## Density, volume per atom and formation energy of crystals that contain boron

The density, volume per atom and formation energy listed here for 16 crystals that contain boron are calculated values (PBEsol, VASP).

| crystal | structure | density (g/cm³) | volume per atom (Å³) | formation energy (eV/atom) |
|---|---|---|---|---|
| TaFeB | P-62m | 12.8 | 10.67 | −0.6938 |
| CaGeBC | P4/nmm | 3.8 | 14.83 | 0.2420 |
| InB5As3N3 | Cm | 5.0 | 12.14 | −0.1850 |
| Ga3BSb4 | R3m | 5.7 | 25.82 | 0.1210 |
| B8Sb3As4N | P3m1 | 5.5 | 14.35 | 0.3342 |
| Ta3B2C | Amm2 | 13.5 | 11.84 | −0.3748 |
| GaInBAs3 | P3m1 | 5.4 | 21.33 | 0.0863 |
| AlB3SbAs3 | R3m | 5.0 | 17.02 | 0.2066 |
| UOsB4 | Cmmm | 13.1 | 9.94 | −0.5036 |
| TaMn2B6 | P6/mmm | 8.3 | 7.91 | −0.4658 |
| GaB2AsN2 | P3m1 | 5.2 | 10.33 | −0.1332 |
| GaB3P2N2 | Amm2 | 3.9 | 10.34 | −0.1087 |
| ZnIr2B2 | I4/mmm | 14.2 | 11.01 | −0.3227 |
| Y2Al3BN6 | Cm | 4.2 | 11.65 | −1.2245 |
| MnFeB | P4/mbm | 7.9 | 8.49 | −0.4125 |
| Cr8B3C | P422 | 7.1 | 9.00 | −0.3298 |

In this table, a higher formation energy usually comes with a larger volume per atom. The tendency fails for Cr8B3C compared with Y2Al3BN6. Its formation energy is higher (−0.3298 eV/atom against −1.2245 eV/atom), but its volume per atom is smaller (9.00 Å³ against 11.65 Å³). A further exception is GaB2AsN2 compared with Ta3B2C. The formation energy of GaB2AsN2 (−0.1332 eV/atom) is higher than that of Ta3B2C (−0.3748 eV/atom), but its volume per atom (10.33 Å³) is smaller than that of Ta3B2C (11.84 Å³). The highest formation energy belongs to B8Sb3As4N, at 0.3342 eV/atom, and the lowest formation energy to Y2Al3BN6, at −1.2245 eV/atom. Averaged over the 3 crystals that contain antimony, the formation energy is 0.2206 eV/atom, against −0.3405 eV/atom for the rest. Such calculations cannot tell whether all of these crystals can be prepared. Some of them are known only on paper.